# Calculated effective hole mass and band gap for crystals of three elements

This table covers effective hole mass and band gap for 9 crystals of three elements. The numbers come from calculations. They were run in Quantum ESPRESSO with r2SCAN. A separate method was used for the structures. They were relaxed with PBEsol first. The mean atomic mass is known from the formula alone. The calculations do not produce it.

```
crystal	structure	hole mass (mₑ)	mean atomic mass (u)	band gap (eV)
Na3ClO	Pm-3m	1.92	24.1	2.658
NaBrO3	P2_13	6.35	30.2	4.909
YAlO3	R-3c	0.95	32.8	5.803
Na3AgS2	Ibam	1.28	40.2	2.711
Zr3Hf2O10	I4/mmm	0.74	52.7	3.889
CdZnS2	P-4m2	0.37	60.5	1.891
ZnCd2S3	P3m1	0.38	64.4	1.635
KAg3Br4	Pm-3m	0.66	85.3	1.308
LaIO	P4/nmm	0.72	93.9	4.338
```

NaBrO3 has the largest effective hole mass in the table, at 6.35 mₑ. CdZnS2 has the smallest, at 0.37 mₑ. There is an inverse trend here. Where the effective hole mass is larger, the mean atomic mass is mostly lower.

An exception is LaIO compared with CdZnS2. Its effective hole mass is larger: 0.72 mₑ versus 0.37 mₑ. Its mean atomic mass is higher: 93.9 u versus 60.5 u. Averages help here. The 3 crystals that contain sodium reach a mean effective hole mass of 3.18 mₑ. The rest give a mean of 0.64 mₑ.